The table lists work function and surface energy for 10 films with (110) faces, all calculated at the PBEsol level with Quantum ESPRESSO.

<table>
<tr><th>crystal</th><th>crystal structure</th><th>film</th><th>work function (eV)</th><th>surface energy (J/m²)</th></tr>
<tr><td>VAlFeCo(110)</td><td>F-43m</td><td>6.0 Å</td><td>4.806</td><td>2.640</td></tr>
<tr><td>Ta2V(110)</td><td>I4/mmm</td><td>9.0 Å</td><td>4.818</td><td>2.584</td></tr>
<tr><td>PdPt(110)</td><td>P4/mmm</td><td>17.5 Å</td><td>5.503</td><td>2.117</td></tr>
<tr><td>Fe2CoAu(110)</td><td>Pmmm</td><td>8.5 Å</td><td>5.022</td><td>1.870</td></tr>
<tr><td>CoRuSi2(110)</td><td>P4/mmm</td><td>4.1 Å</td><td>5.067</td><td>1.673</td></tr>
<tr><td>Ta4SeS(110)</td><td>P4mm</td><td>9.4 Å</td><td>4.124</td><td>1.645</td></tr>
<tr><td>CoAg2Sn(110)</td><td>F-43m</td><td>6.7 Å</td><td>4.578</td><td>0.991</td></tr>
<tr><td>Al7Co(110)</td><td>P2/m</td><td>9.6 Å</td><td>4.157</td><td>0.767</td></tr>
<tr><td>TaTe4(110)</td><td>P4/mcc</td><td>9.2 Å</td><td>4.085</td><td>0.244</td></tr>
<tr><td>SrCu2N2(110)</td><td>P2/m</td><td>10.0 Å</td><td>3.555</td><td>0.166</td></tr>
</table>

Between SrCu2N2(110) (0.166 J/m²) and VAlFeCo(110) (2.640 J/m²) lies the whole spread of surface energy in this table. Crystals with a higher surface energy mostly have a larger work function as well, though not in every case. Not every pair fits. VAlFeCo(110) has 2.640 J/m² for the surface energy and CoRuSi2(110) has 1.673 J/m², but the work function of VAlFeCo(110) (4.806 eV) is smaller than that of CoRuSi2(110) (5.067 eV).